The table gives density and mean nearest-neighbour distance for 13 crystals of three elements, calculated with PET-MAD-S 1.6+D3(BJ) in UPET. The mean atomic masses are fixed by the formulas and were not calculated.

| crystal | mean atomic mass (u) | density (g/cm³) | mean nearest-neighbour distance (Å) |
|---|---|---|---|
| TaNb3Bi4 (Pmm2) | 161.9 | 11.906 | 2.853 |
| In2AsP (P-4m2) | 83.9 | 5.226 | 2.573 |
| Ti3GeO8 (C2/m) | 28.7 | 4.738 | 1.910 |
| GeSn5N8 (Pm) | 55.6 | 5.892 | 1.976 |
| Al3SbAs2 (Imm2) | 58.8 | 3.967 | 2.485 |
| Ge2H2O3 (R-3) | 27.9 | 3.476 | 1.608 |
| Sr2SeS (P4/nmm) | 71.6 | 4.137 | 3.013 |
| RbK2Cl3 (I4/mmm) | 45.0 | 2.333 | 3.125 |
| ScInN2 (P4/mmm) | 46.9 | 6.581 | 2.277 |
| HfSeS (Cm) | 96.5 | 6.700 | 2.579 |
| BiClO (P4/nmm) | 86.8 | 7.780 | 2.562 |
| Sc2AlN3 (P-3m1) | 26.5 | 4.341 | 2.145 |
| LiLuF4 (I4_1/a) | 43.0 | 6.329 | 1.922 |

As a rule, though not in every case, the crystals with a larger mean nearest-neighbour distance also have a higher mean atomic mass. The tendency fails for RbK2Cl3 and BiClO: mean nearest-neighbour distance 3.125 Å against 2.562 Å, mean atomic mass 45.0 u against 86.8 u. The crystal with the larger mean nearest-neighbour distance, RbK2Cl3, has the lower mean atomic mass. At the ends of the mean nearest-neighbour distance range stand Ge2H2O3, with 1.608 Å, and RbK2Cl3, with 3.125 Å.